## Computed ionisation energy and band gap across films with (110) faces

For this exercise we computed the ionisation energy and band gap of 8 films with (110) faces with r2SCAN+rVV10, using VASP 6.6.1, and collected the results in the following table. The crystal structures used here had been relaxed beforehand with r2SCAN.

```
crystal       crystal structure             film  ionisation energy (eV)  band gap (eV)
BeSnAs2(110)              I-42d            7.9 Å                   5.214           0.69
PbSe(110)             rock salt            8.8 Å                   4.809           1.36
MgSiAs2(110)              I-42d            4.2 Å                   5.642           1.41
HgS(110)            zinc blende            4.2 Å                   5.750           1.45
SiGe(110)           zinc blende  5.9 Å, H-capped                   4.862           1.76
AlN(110)            zinc blende            4.6 Å                   5.350           2.03
CdSe(110)           zinc blende            4.3 Å                   5.994           2.24
ZnS(110)            zinc blende            3.8 Å                   6.330           3.30
```

Crystals with a higher ionisation energy tend to have a larger band gap as well. Contrary to this tendency, MgSiAs2(110) has a higher ionisation energy than SiGe(110) (5.642 eV against 4.862 eV), while its band gap is smaller (1.41 eV against 1.76 eV). As for the band gap, the two ends of the range are marked by ZnS(110) with 3.30 eV and by BeSnAs2(110) with 0.69 eV.